The values in this table come from PBEsol calculations in GPAW with local orbitals and cover the densities of states near the Fermi level of 7 crystals that contain phosphorus. The crystal structures come from a prior relaxation with r2SCAN. The mean atomic mass column derives from the formula of each crystal, not from the calculations.

| crystal | structure | mean atomic mass (u) | DOS within 0.2 eV of the Fermi level (states/eV per atom) |
|---|---|---|---|
| CoP | rock salt | 44.95 | 0.9 |
| CoP | WC type | 44.95 | 0.7 |
| CoP | NiAs type | 44.95 | 0.6 |
| CuGeP2 | I-42d | 49.53 | 0.5 |
| ScP2S4I | P4/mmm | 45.26 | 0.3 |
| GeSnP2 | I-42d | 63.32 | 0.2 |
| GePbP2 | I-42d | 85.44 | 0.0 |

- The highest density of states near the Fermi level belongs to CoP (rock salt) (0.9 states/eV per atom), the lowest to GePbP2 (0.0 states/eV per atom).
- Crystals with a higher mean atomic mass mostly have a lower density of states near the Fermi level.
- Counter to this tendency, the density of states near the Fermi level of CuGeP2 (0.5 states/eV per atom) is higher than that of ScP2S4I (0.3 states/eV per atom), even though the mean atomic mass of CuGeP2 is higher (49.53 u vs 45.26 u).
- Averaged over the 3 crystals that contain cobalt, the density of states near the Fermi level is 0.7 states/eV per atom, compared with 0.2 states/eV per atom for the rest.